**Crystals that contain palladium: density, mean nearest-neighbour distance and minimum optical phonon frequency**

Below are the density, mean nearest-neighbour distance and minimum optical phonon frequency for 12 crystals that contain palladium, calculated with SevenNet-l3i5 as implemented in SevenNet 0.13.0. The mean atomic mass in the table is not a calculated result but follows directly from the formula.

```
crystal           density (g/cm³)  mean nearest-neighbour distance (Å)  mean atomic mass (u)  min. optical phonon at Γ (cm⁻¹)
Co2NiPd3Si3 (Pm)             8.32                               2.3120                  64.5                             69.6
Ni7PdSiGe7 (Pm)              7.92                               2.3700                  65.9                             61.0
Pd2PtRuSi4 (Pm)              8.72                               2.4322                  77.7                             62.1
PdIr3Si3Ge (Pm)             11.65                               2.4409                 105.0                             60.6
PdPt3Si4 (Pm)               10.88                               2.4505                 100.5                            −34.7
Co5Pd3 (Pm)                  9.92                               2.5024                  76.7                             50.8
PdRu4Si (P-6m2)             10.64                               2.5070                  89.8                           −112.8
AlPd2Ge (C222)               8.25                               2.5642                  78.1                            −68.0
Ta6AuPd (Pm-3)              16.11                               2.6840                 173.6                             31.2
FeCoAuPd (Pmmm)             12.19                               2.6845                 104.5                           −102.6
Sr2PdSe3 (Immm)              5.14                               2.7012                  86.4                            −25.8
Al2Pd9Ge (P-3m1)             9.94                               2.7474                  90.4                            −37.7
```

Crystals with a higher minimum optical phonon frequency tend to have a smaller mean nearest-neighbour distance, though the trend is not strict. One pair that goes against the trend is Sr2PdSe3 and PdRu4Si. The minimum optical phonon frequency is −25.8 cm⁻¹ for Sr2PdSe3 and −112.8 cm⁻¹ for PdRu4Si, while the mean nearest-neighbour distance is 2.7012 Å and 2.5070 Å, so the mean nearest-neighbour distance of Sr2PdSe3 is larger despite its higher minimum optical phonon frequency. The same happens with Ta6AuPd and PdPt3Si4, where Ta6AuPd has a higher minimum optical phonon frequency of 31.2 cm⁻¹ against −34.7 cm⁻¹ for PdPt3Si4 and still ends up with a larger mean nearest-neighbour distance, 2.6840 Å as opposed to 2.4505 Å. The minimum optical phonon frequency spans from −112.8 cm⁻¹ for PdRu4Si up to 69.6 cm⁻¹ for Co2NiPd3Si3. In the phonon table, any negative frequency should be read as an imaginary one. An imaginary frequency means the structure is not stable in this form.